We used VASP with PBE to calculate the density, formation energy and volume per atom of 10 crystals that contain aluminium. The table shows what came out. Unlike the other columns, the mean atomic mass is taken from the formula and not from the calculations.

```
crystal             density (g/cm³)  formation energy (eV/atom)  volume per atom (Å³)  mean atomic mass (u)
MgAl2SiO6 (P-6m2)              3.41                     −2.4932                   9.8                    20
ScAl3N4 (P3m1)                 3.26                     −1.4010                  11.6                    23
Mg6Al3BS12 (Pm)                2.31                     −1.1733                  20.3                    28
VAlSn2O8 (I-4)                 5.76                     −1.9674                  10.7                    37
AlGa2InP4 (Cm)                 3.80                     −0.4094                  22.1                    51
Ba2TaAlO6 (P4/mmm)             7.23                     −2.9369                  13.3                    58
AlGa6As5N2 (Cm)                5.13                     −0.2433                  19.6                    61
AlIn5As4P2 (Cm)                4.86                     −0.2672                  27.4                    80
AlNiCuW (P4mm)                10.55                     −0.1220                  13.1                    83
AlTlBi2 (P4/mmm)               9.22                      0.1919                  29.2                   162
```

When we compare the formation energy with the mean atomic mass, we see that a higher formation energy usually comes with a higher mean atomic mass. One case that goes against this is ScAl3N4 compared with Ba2TaAlO6. With a formation energy of −1.4010 eV/atom against −2.9369 eV/atom, ScAl3N4 has the higher formation energy, but its mean atomic mass of 23 u is lower than the 58 u of Ba2TaAlO6.